**Crystals that contain hafnium with their computed density, volume per atom and formation energy**

For 11 crystals that contain hafnium, the table gives the density, volume per atom and formation energy. These are calculated values, obtained with PET-OMat-S in UPET 0.3.1. Unlike the other columns, the mean atomic mass comes from the formula alone and needs no calculation.

\begin{tabular}{lrrrrr}
\hline
crystal & structure & density (g/cm³) & mean atomic mass (u) & volume per atom (Å³) & formation energy (eV/atom) \\
\hline
SrHfSb2S2 & P4mm & 6.42 & 96 & 24.73 & -0.98 \\
HfSnS4 & Pc & 5.69 & 71 & 20.69 & -0.82 \\
HfTiSi2 & R-3m & 6.58 & 71 & 17.82 & -0.49 \\
Zr2HfTaSi4 & Pmm2 & 7.74 & 82 & 17.54 & -0.44 \\
HfTi3Si2Ge2 & Pmmm & 6.68 & 65 & 16.26 & -0.47 \\
HfTiSi4 & P2/c & 6.15 & 56 & 15.24 & -0.50 \\
HfTaC2 & R-3m & 13.48 & 96 & 11.81 & -0.87 \\
ScHf3N4 & Pm-3m & 11.40 & 80 & 11.58 & -1.90 \\
HfTaNbN3 & I4mm & 12.16 & 82 & 11.25 & -1.26 \\
HfTaNb2N4 & P4mm & 11.20 & 75 & 11.14 & -1.17 \\
HfB12 & Fm-3m & 5.10 & 24 & 7.72 & -0.19 \\
\hline
\end{tabular}

As a rough rule in this set, the higher the density, the higher the mean atomic mass, with some pairs breaking the pattern. HfTaNb2N4 runs against this trend. Its density is higher than that of SrHfSb2S2 (11.20 g/cm³ against 6.42 g/cm³), yet its mean atomic mass is lower (75 u against 96 u). The volume per atom of SrHfSb2S2 is 24.73 Å³, that of HfTaNb2N4 only 11.14 Å³. This is why SrHfSb2S2 ends up less dense although its atoms are heavier, since density is mass per atom over volume per atom.